For 12 crystals that contain copper we calculated the density of states near the Fermi level, Fermi velocity, mean nearest-neighbour distance and density with PBE+D3(BJ), using the unnamed plane-wave code. The results are collected in the table below.

| crystal | structure | DOS within 0.2 eV of the Fermi level (states/eV per atom) | mean Fermi velocity (×10⁵ m/s) | mean nearest-neighbour distance (Å) | density (g/cm³) |
|---|---|---|---|---|---|
| InCuO2 | P4mm | 0.3 | 5.48 | 2.07 | 7.18 |
| Cu2TeSe | Pmm2 | 0.4 | 5.25 | 2.48 | 7.16 |
| Cu2TeS | P4mm | 0.6 | 4.49 | 2.37 | 6.50 |
| AlCuTe2 | Amm2 | 0.2 | 8.73 | 2.68 | 5.98 |
| CuScO2 | P4/mmm | 0.3 | 5.20 | 2.03 | 5.63 |
| GaCuO2 | P4mm | 0.4 | 5.20 | 1.99 | 5.54 |
| GaCuO2 | I4mm | 0.5 | 3.55 | 1.99 | 5.27 |
| ZnCuAsBr | R3m | 0.2 | 6.75 | 2.42 | 5.23 |
| CuBr2 | C2/m | 0.7 | 3.55 | 2.42 | 5.04 |
| CuS | P4/nmm | 0.9 | 3.50 | 2.29 | 4.87 |
| CuCl2 | fluorite | 1.6 | 1.68 | 2.64 | 3.95 |
| CuCl2 | CdI2 type | 1.2 | 1.31 | 2.42 | 3.78 |

Sorting by Fermi velocity and by density of states near the Fermi level gives broadly opposite orders, since crystals with a higher Fermi velocity tend to have a lower density of states near the Fermi level. Cu2TeSe and CuScO2 go against this tendency. The Fermi velocity of Cu2TeSe (5.25 ×10⁵ m/s) is higher than that of CuScO2 (5.20 ×10⁵ m/s), yet its density of states near the Fermi level (0.4 states/eV per atom) is higher than the density of states near the Fermi level of CuScO2 (0.3 states/eV per atom).